### Shortest interatomic distances of crystals that contain germanium

We calculated the shortest interatomic distances of 19 crystals that contain germanium with r2SCAN, using the unnamed plane-wave code, and collect the values below. Unlike the other columns, the mean atomic mass comes from the formula and not from the calculations.

| crystal | mean atomic mass (u) | shortest distance (Å) |
|---|---|---|
| PtGe (Pnma) | 133.86 | 2.48 |
| CsGeI3 (R3m) | 117.25 | 2.75 |
| Ge2Sb2Te5 (P-3m1) | 114.09 | 2.98 |
| WGe2 (Fm-3m) | 109.70 | 2.63 |
| TaGe2 (fluorite) | 108.74 | 2.70 |
| Rh2Ge (Pnma) | 92.82 | 2.47 |
| PdGe (Pnma) | 89.53 | 2.50 |
| PdGe (rock salt) | 89.53 | 2.58 |
| ZrGe (Pnma) | 81.93 | 2.65 |
| FeGe2 (I4/mcm) | 67.03 | 2.46 |
| NiGe (Pnma) | 65.66 | 2.32 |
| Ni2Ge (P6_3/mmc) | 63.34 | 2.30 |
| CrGe (rock salt) | 62.31 | 2.52 |
| Ni3Ge (Cu3Au type) | 62.18 | 2.50 |
| SiGe (wurtzite) | 50.36 | 2.40 |
| RbGeF3 (cubic perovskite) | 43.02 | 2.21 |
| Rb2GeF6 (P-3m1) | 39.73 | 1.81 |
| GeO2 (rutile) | 34.88 | 1.88 |
| GeO2 (P3_121) | 34.88 | 1.74 |

No crystal in the table exceeds the shortest interatomic distance of Ge2Sb2Te5, and none falls below that of GeO2 (P3_121). The mean atomic mass and the shortest interatomic distance tend to move together. Where the mean atomic mass is higher, the shortest interatomic distance is mostly larger too. PtGe and ZrGe go against this tendency. PtGe has the higher mean atomic mass (133.86 u against 81.93 u), yet its shortest interatomic distance, 2.48 Å, is smaller than that of ZrGe, 2.65 Å.